# Change in volume per atom, substitution energy and distance to the site's neighbours of point defects in crystals that contain fluorine from calculation

Using SevenNet with SevenNet-l3i5, the change in volume per atom, substitution energy and distance to the site's neighbours were calculated for 16 point defects in crystals that contain fluorine, and the table below presents them side by side.

\begin{tabular}{lrrrrr}
\hline
crystal & crystal structure & defect & change in volume (\%) & substitution energy (eV) & mean distance to neighbours (Å) \\
\hline
LiPtF6 & R-3 & Ge-doped, cell of 32 atoms & -1.74 & -4.755 & 1.833 \\
Sr2Ti2Sb2OF2 & I4/mmm & S-doped, cell of 36 atoms & -1.60 & -1.244 & 2.665 \\
KLaF4 & Pmn2\_1 & Ca-doped, cell of 24 atoms & -3.83 & -0.504 & 2.278 \\
RbF & rock salt & Cs-doped, cell of 32 atoms & 1.35 & 0.118 & 2.964 \\
Sc2H3F3 & R32 & O-doped, cell of 32 atoms & -17.53 & 1.235 & 1.861 \\
CaSnF6 & R-3 & In-doped, cell of 32 atoms & 2.44 & 2.393 & 2.108 \\
BaSrI2F2 & P2\_1/m & O-doped, cell of 24 atoms & 3.20 & 3.150 & 2.596 \\
CaF2 & fluorite & Cl-doped, cell of 48 atoms & 2.77 & 3.362 & 2.643 \\
Ca3PbF8 & Cmmm & O-doped, cell of 24 atoms & -0.69 & 3.695 & 2.666 \\
AlF3 & R-3c & Cl-doped, cell of 32 atoms & 1.85 & 3.867 & 2.164 \\
SrF2 & fluorite & O-doped, cell of 24 atoms & 1.84 & 4.617 & 2.595 \\
PbClF & Pmmn & Se-doped, −2\% biaxial strain in the (100) plane, cell of 24 atoms & 5.83 & 4.676 & 2.867 \\
Cs2RbF3 & Fmmm & Se-doped, −1.2\% biaxial strain in the (110) plane, cell of 30 atoms & 2.50 & 4.777 & 3.283 \\
MgF2 & rutile & H-doped, cell of 24 atoms & -0.09 & 5.507 & 1.995 \\
NaF & rock salt & S-doped, cell of 32 atoms & 5.80 & 5.737 & 2.589 \\
AlTlF4 & I4/mcm & Zn-doped, cell of 24 atoms & 3.48 & 6.170 & 2.021 \\
\hline
\end{tabular}

Crystals with a higher substitution energy tend to have a larger change in volume per atom as well, although this is a tendency rather than a strict rule. A counterexample is provided by H-doped MgF2, whose substitution energy of 5.507 eV is higher than the 3.150 eV of O-doped BaSrI2F2, while its change in volume per atom (-0.09 %) is nevertheless smaller than the 3.20 % of O-doped BaSrI2F2. Se-doped PbClF stands out with a change in volume per atom of 5.83 %, the largest in the table, while the change in volume per atom of O-doped Sc2H3F3, at -17.53 %, is the smallest.

All defects are taken to be neutral, and the energies are given for atoms exchanged with the pure elements.